# Calculated outward shift of the neighbours and gap between filled and empty levels for selenium vacancies

The table below lists outward shift of the neighbours and gap between filled and empty levels for 10 selenium vacancies, all calculated with PBEsol in VASP.

```
crystal     crystal structure                                                               defect  mean outward shift of neighbours (Å)  gap between filled and empty levels (eV)
TeSe5                      C2                           Se vacancy (site 2 of 3), cell of 35 atoms                                -0.015                                     0.000
Sn4Se3S5                   Cm                           Se vacancy (site 2 of 2), cell of 23 atoms                                 0.067                                     0.000
In2Se3                   P6_1                           Se vacancy (site 1 of 3), cell of 29 atoms                                -0.157                                     1.032
SnPbSeS                   R3m                                         Se vacancy, cell of 27 atoms                                -0.099                                     0.000
Sb4Se5S                     –                    Se vacancy (site 1 of 3), sheet, cell of 19 atoms                                -0.165                                     0.000
Zn2TeSe                 P-4m2                                         Se vacancy, cell of 31 atoms                                 0.001                                     1.469
Zn3CdSe2S2               P3m1                 Se vacancy (next to 3 Cd and 1 Zn), cell of 31 atoms                                -0.266                                     1.449
Pt4TeSe4S3               P3m1                           Se vacancy (site 1 of 2), cell of 35 atoms                                -0.010                                     0.027
Bi3SbSe6                    –                    Se vacancy (site 1 of 6), sheet, cell of 19 atoms                                -0.073                                     0.413
ZnCdSe2                 P-4m2  Se vacancy, +3% biaxial strain in the (001) plane, cell of 31 atoms                                -0.120                                     1.180
```

The Se vacancy in Sn4Se3S5 comes out on top for outward shift of the neighbours with 0.067 Å, while the Se vacancy in Zn3CdSe2S2 sits at the bottom with -0.266 Å. We could not find any clear link between gap between filled and empty levels and outward shift of the neighbours in these results. If we split the table, the 3 crystals that contain tellurium come to -0.008 Å on average for outward shift of the neighbours, and the remaining ones to -0.116 Å. The Se vacancy in Zn2TeSe and the Se vacancy in Zn3CdSe2S2 have nearly the same gap between filled and empty levels (1.469 eV and 1.449 eV), but their values for outward shift of the neighbours differ clearly: 0.001 Å against -0.266 Å.